# Germanium vacancies and their calculated maximum gap near the Fermi level and maximum atomic spin moment

The maximum gap near the Fermi level and maximum atomic spin moment of the 6 germanium vacancies in the following table are calculated values, obtained with TPSS as implemented in VASP 6.6.1. The calculations start from structures that had already been relaxed with PBE.

\begin{tabular}{lrrrr}
\hline
crystal & crystal structure & defect & max. gap near the Fermi level (eV) & max. spin moment of an atom (μB) \\
\hline
HfGe2SnO8 & C222 & Ge vacancy, cell of 35 atoms & 1.7 & 0.6 \\
SiGe2SnO8 & Cmm2 & Ge vacancy (site 1 of 2), cell of 23 atoms & 1.6 & 0.6 \\
Si3Ge3N8 & R3 & Ge vacancy, cell of 27 atoms & 1.9 & 0.5 \\
SiGe5N8 & I-4 & Ge vacancy (site 1 of 2), cell of 27 atoms & 1.0 & 0.5 \\
Si2GeN4 & Cc & Ge vacancy, cell of 27 atoms & 2.2 & 0.5 \\
SiGeSnN4 & Cm & Ge vacancy (6-fold site), cell of 27 atoms & 1.3 & 0.3 \\
\hline
\end{tabular}

Within this set, knowing the maximum atomic spin moment of a crystal says little about its maximum gap near the Fermi level. The maximum gap near the Fermi level ranges from 1.0 eV for the Ge vacancy in SiGe5N8 up to 2.2 eV for the Ge vacancy in Si2GeN4.